Formation energies of crystals that contain carbon

Here are the formation energies of 19 crystals that contain carbon, as obtained from PBE calculations with SIESTA 5.4.2. The mean atomic mass follows from the formula alone and was not computed.

| crystal | structure | formation energy (eV/atom) | mean atomic mass (u) |
|---|---|---|---|
| ZrHf4CN4 | R3m | -1.765 | 87.32 |
| Zr4CN3 | Pm-3m | -1.764 | 52.37 |
| Hf2TiCN2 | P-3m1 | -1.625 | 74.15 |
| ZrHfCN | P-6m2 | -1.343 | 73.93 |
| Ti2Mo2CN3 | P3m1 | -0.892 | 42.71 |
| Nb2CN | Pmm2 | -0.833 | 52.96 |
| Ta5Nb3C8 | R3m | -0.674 | 79.97 |
| Al6C3O2 | R-3m | -0.651 | 20.90 |
| Al6C3N2 | R-3m | -0.548 | 20.54 |
| Sr2LiCBr | P4/mmm | -0.487 | 54.82 |
| TiMoC | I-4m2 | -0.449 | 51.94 |
| ZrC | P6_3mc | -0.413 | 51.62 |
| NbWC | P3m1 | -0.341 | 96.25 |
| TaSi5C6 | P3m1 | -0.115 | 32.79 |
| Si5Ge3C2 | I-4m2 | 0.290 | 38.23 |
| Si11GeSn2C2 | Cm | 0.346 | 40.19 |
| Pt3Ge3BC | Amm2 | 0.407 | 103.24 |
| YFeNi4C8 | F-43m | 0.826 | 33.97 |
| GePb2C | P-4m2 | 1.012 | 124.76 |

I could not find a consistent link between the mean atomic mass and the formation energy in these data. The 3 crystals that contain hafnium have a mean formation energy of -1.578 eV/atom, against -0.268 eV/atom for the rest. GePb2C has the highest formation energy in the table at 1.012 eV/atom, and ZrHf4CN4 the lowest formation energy at -1.765 eV/atom. Compare Zr4CN3 and TiMoC: almost equal in mean atomic mass (52.37 u vs. 51.94 u), yet the formation energy differs clearly (-1.764 eV/atom vs. -0.449 eV/atom).